**Calculated density, density of states near the Fermi level and mean nearest-neighbour distance across crystals that contain tungsten**

We computed density, density of states near the Fermi level and mean nearest-neighbour distance with PBEsol in GPAW for 10 crystals that contain tungsten, and the table gives the results. The mean atomic mass in the table is not a calculated result: it follows directly from the chemical formula.

```
crystal    structure  mean atomic mass (u)  density (g/cm³)  DOS within 0.2 eV of the Fermi level (states/eV per atom)  mean nearest-neighbour distance (Å)
Rh3W        P6_3/mmc                 123.1             14.7                                                       0.74                                2.679
Ni2WMo          Pmm2                  99.3             12.9                                                       0.85                                2.579
Sr2CoWO6       Fm-3m                  51.4              7.0                                                       0.42                                2.100
Ir3W        P6_3/mmc                 190.1             22.1                                                       0.52                                2.702
VWN2           P-6m2                  65.7             11.7                                                       0.47                                2.110
NbWMoC3         P3m1                  68.1             10.7                                                       0.41                                2.187
TiW             R-3m                 115.9             11.9                                                       1.46                                2.823
WAs2          Cmc2_1                 111.2             11.0                                                       0.21                                2.466
V3WSi2Ge2         Pm                  67.3              8.0                                                       0.66                                2.525
TiCr2WC2        P4mm                  60.0              9.3                                                       0.61                                1.981
```

The largest mean nearest-neighbour distance in the table belongs to TiW (2.823 Å), the smallest to TiCr2WC2 (1.981 Å). There is a clear tendency in the table for a higher mean atomic mass to come with a larger mean nearest-neighbour distance. The tendency does not hold for Rh3W compared with TiW. Although the mean atomic mass of Rh3W is higher, at 123.1 u against 115.9 u, its mean nearest-neighbour distance of 2.679 Å is smaller than the 2.823 Å of TiW.